Worked example with crystals that contain sulfur and their density, volume per atom and band gap

We calculated the density, volume per atom and band gap for 9 crystals that contain sulfur and collected the results in the table below. The method was PBE, and the program was VASP. Note for beginners: the mean atomic mass was obtained from the chemical formula alone, not from the calculations.

```json
[
  {"crystal": "ZnHgTeS (Pmm2)", "density (g/cm³)": 6.3, "volume per atom (Å³)": 27.98, "band gap (eV)": 0.0, "mean atomic mass (u)": 106.4},
  {"crystal": "Ag3SI (R3)", "density (g/cm³)": 6.7, "volume per atom (Å³)": 24.06, "band gap (eV)": 0.5, "mean atomic mass (u)": 96.5},
  {"crystal": "NaBiS2 (R-3m)", "density (g/cm³)": 5.0, "volume per atom (Å³)": 24.43, "band gap (eV)": 1.5, "mean atomic mass (u)": 74.0},
  {"crystal": "Hf3NbS8 (P-4m2)", "density (g/cm³)": 6.1, "volume per atom (Å³)": 19.97, "band gap (eV)": 0.0, "mean atomic mass (u)": 73.7},
  {"crystal": "GaTlCu2S4 (I-4)", "density (g/cm³)": 5.2, "volume per atom (Å³)": 21.06, "band gap (eV)": 0.0, "mean atomic mass (u)": 66.2},
  {"crystal": "Co9S8 (Fm-3m)", "density (g/cm³)": 5.6, "volume per atom (Å³)": 13.80, "band gap (eV)": 0.0, "mean atomic mass (u)": 46.3},
  {"crystal": "KSbSO2 (P4mm)", "density (g/cm³)": 3.8, "volume per atom (Å³)": 19.71, "band gap (eV)": 0.0, "mean atomic mass (u)": 45.0},
  {"crystal": "FeS (NiAs type)", "density (g/cm³)": 6.0, "volume per atom (Å³)": 12.25, "band gap (eV)": 0.0, "mean atomic mass (u)": 44.0},
  {"crystal": "Zr3TiS2O6 (Pm)", "density (g/cm³)": 4.5, "volume per atom (Å³)": 14.69, "band gap (eV)": 1.6, "mean atomic mass (u)": 40.1}
]
```

As a rule, a higher density went along with a higher mean atomic mass in this table. The rule was a tendency, and it had exceptions. Not all crystals followed this. Compared with NaBiS2, FeS had a higher density, 6.0 g/cm³ against 5.0 g/cm³, and still a lower mean atomic mass, 44.0 u against 74.0 u. At first it may seem odd that NaBiS2 was less dense than FeS while having heavier atoms. The explanation was the space each atom occupied, 24.43 Å³ for NaBiS2 against 12.25 Å³ for FeS. Density is mean atomic mass divided by volume per atom, and here the volume won. The density was highest for Ag3SI at 6.7 g/cm³ and lowest for KSbSO2 at 3.8 g/cm³.